## Computed ionisation energy, band gap and surface energy of selected films that contain chlorine

This table covers 12 films that contain chlorine. For each of them it gives the ionisation energy, band gap and surface energy. The values come from PBEsol calculations run in the unnamed code.

| crystal | crystal structure | film | ionisation energy (eV) | band gap (eV) | surface energy (J/m²) |
|---|---|---|---|---|---|
| Na3LiAgBr2Cl3(100) | Imm2 | 7.9 Å | 5.5 | 2.4 | 0.30 |
| Cs2TeCl6(111) | Fm-3m | 18.1 Å | 6.1 | 2.6 | 0.06 |
| CsNiCl3(11-20) | P6_3/mmc | 10.6 Å | 5.2 | 0.4 | 0.19 |
| SrCl2(110) | fluorite | 17.1 Å | 6.2 | 4.7 | 0.31 |
| Li2BrCl(11-20) | P3m1 | 4.0 Å | 7.5 | 5.5 | 0.18 |
| CdHClO(11-20) | P6_3mc | 5.5 Å | 7.4 | 2.9 | 0.44 |
| Ca2NCl(11-20) | R-3m | 10.9 Å | 3.0 | 1.4 | 1.02 |
| AgCl(110) | rock salt | 15.4 Å | 5.5 | 0.8 | 0.38 |
| CsCl(110) | CsCl type | 8.6 Å | 5.4 | 4.4 | 0.17 |
| LiAgCl2(10-10) | R-3m | 5.4 Å | 6.0 | 2.5 | 0.21 |
| LiCuBrCl(11-20) | P3m1 | 7.8 Å | 5.3 | 2.4 | 0.10 |
| Cd2H2BrClO2(11-20) | P3m1 | 9.2 Å | 6.8 | 2.6 | 0.35 |

The largest band gap in the table belongs to Li2BrCl(11-20), with 5.5 eV. The smallest belongs to CsNiCl3(11-20), with 0.4 eV. Where the ionisation energy is higher, the band gap is mostly larger too. Compare LiAgCl2(10-10) with CsCl(110). LiAgCl2(10-10) has the higher ionisation energy of the two, 6.0 eV against 5.4 eV. Its band gap is still smaller, 2.5 eV against 4.4 eV. This pair is an exception. The ionisation energy is almost equal for Li2BrCl(11-20) and CdHClO(11-20), at 7.5 eV and 7.4 eV. The band gap is not. It is 5.5 eV for Li2BrCl(11-20) and 2.9 eV for CdHClO(11-20).